## Crystals that contain phosphorus: Poisson's ratio, transverse speed of sound and estimated Vickers hardness

Calculated Poisson's ratio, transverse speed of sound and estimated Vickers hardness (method MACE-MPA-0, code MACE) are tabulated for 14 crystals that contain phosphorus. The column for mean atomic mass is derived from the formula alone.

```
crystal	Poisson's ratio	mean atomic mass (u)	transverse speed of sound (km/s)	estimated Vickers hardness (GPa)
Ga5As4P (Cm)	0.27	67.9	2.73	5.53
AlGa4As4P (I-4m2)	0.28	63.7	2.84	5.57
AlGa3In4P8 (P3m1)	0.30	59.0	2.89	5.21
Al3Ga3As2P4 (Cm)	0.30	47.0	3.34	6.04
AlGa3In2As5P (Cm)	0.30	72.6	2.44	4.33
Ga3In3As4P2 (C222)	0.30	76.3	2.35	4.12
AlIn2P3 (I-4m2)	0.31	58.3	2.98	5.31
Al4Ga4As5PN2 (Cm)	0.31	51.3	2.78	5.11
Al2GaIn2As2P3 (Pm)	0.31	59.6	2.82	4.93
AlGaIn6P8 (Pm)	0.31	64.6	2.69	4.65
AlIn4AsP4 (Imm2)	0.31	68.5	2.61	4.51
In5As4P (Imm2)	0.32	90.5	2.07	3.36
In4SbAsP2 (I-42m)	0.33	89.7	2.06	3.25
In2BAsP2 (I-4m2)	0.39	62.9	1.85	2.49
```

Crystals with a higher transverse speed of sound tend to have a higher estimated Vickers hardness as well. The trend does not hold for AlGa3In4P8 compared with Ga5As4P. With a transverse speed of sound of 2.89 km/s against 2.73 km/s, AlGa3In4P8 still has the lower estimated Vickers hardness, 5.21 GPa against 5.53 GPa. Of the entries, 9 contain aluminium. Their mean transverse speed of sound is 2.82 km/s, compared with 2.21 km/s for the remainder.